# Calculated effective hole mass, effective electron mass and band gap of crystals that contain lead

We calculate the effective hole mass, effective electron mass and band gap of 11 crystals that contain lead. We use LDA and run the calculations in VASP 6.6.1. The table below shows the results. Before these calculations we relax all structures with PBEsol.

| crystal | structure | hole mass (mₑ) | electron mass (mₑ) | band gap (eV) |
|---|---|---|---|---|
| Cs2Pb2Br3Cl3 | Fmmm | 0.148 | 0.19 | 1.403 |
| Cs2Pb2BrCl5 | I4/mmm | 0.162 | 0.22 | 1.569 |
| CaPbS2 | R-3m | 0.301 | 0.25 | 1.540 |
| HfSnPb2O6 | P4/m | 0.522 | 0.28 | 2.271 |
| HfSnPb2O6 | I4mm | 0.660 | 0.32 | 2.329 |
| ZrHfPb2O6 | P4mm | 0.577 | 0.32 | 2.100 |
| Mg2ZnPbTe4 | Cm | 0.544 | 0.33 | 1.022 |
| PbSbAsO6 | P-31c | 0.646 | 0.37 | 1.948 |
| Pb2SbAs3O12 | P312 | 0.629 | 0.37 | 1.903 |
| Pb2Sb3AsO12 | P312 | 0.667 | 0.39 | 1.861 |
| BaZr2PbO6 | Amm2 | 1.605 | 0.61 | 3.366 |

The table shows a trend. The effective electron mass is usually larger in crystals whose effective hole mass is larger. An exception is HfSnPb2O6 (I4mm) against Pb2SbAs3O12. Its effective hole mass is larger (0.660 mₑ against 0.629 mₑ), yet its effective electron mass is smaller (0.32 mₑ against 0.37 mₑ).